The table contains 13 films with (001) faces together with their mean nearest-neighbour distance and surface energy, which were calculated with r2SCAN+D3(BJ)-ATM in the unnamed code.

| crystal | crystal structure | film | mean nearest-neighbour distance (Å) | surface energy (J/m²) |
|---|---|---|---|---|
| Cs2O(001) | Pnnm | 10.5 Å | 2.8193 | 0.35 |
| PdGe(001) | Pnma | 6.2 Å | 2.4795 | 1.51 |
| BeAu(001) | P2_13 | 11.6 Å | 2.3935 | 1.36 |
| HfN(001) | rock salt | 18.2 Å | 2.2240 | 1.85 |
| ScN(001) | rock salt | 6.8 Å | 2.1926 | 1.58 |
| YSc2N3(001) | Cmcm | 4.7 Å | 2.1370 | 1.29 |
| HfTiN2(001) | Pmmn | 5.3 Å | 2.1255 | 2.67 |
| Mg4VO5(001) | I4/m | 8.5 Å | 2.0825 | 1.34 |
| Li2TiF6(001) | P4_2/mnm | 9.1 Å | 1.8778 | 0.40 |
| ThGeO4(001) | I4_1/a | 11.5 Å | 1.8618 | 1.21 |
| NbGaO4(001) | P2/c | 4.9 Å | 1.8548 | 1.38 |
| ScVO4(001) | I4_1/a | 10.6 Å | 1.7843 | 0.86 |
| SiO2(001) | P4_2/mnm | 6.7 Å | 1.6955 | 3.24 |

- Sorting the crystals by surface energy did not bring them into any recognisable order of mean nearest-neighbour distance.
- Although the surface energy of BeAu(001) (1.36 J/m²) was very close to that of NbGaO4(001) (1.38 J/m²), the mean nearest-neighbour distance was clearly different: 2.3935 Å for BeAu(001) and 1.8548 Å for NbGaO4(001).
- The highest surface energy in the table was found for SiO2(001), at 3.24 J/m², while the lowest surface energy was that of Cs2O(001), at 0.35 J/m².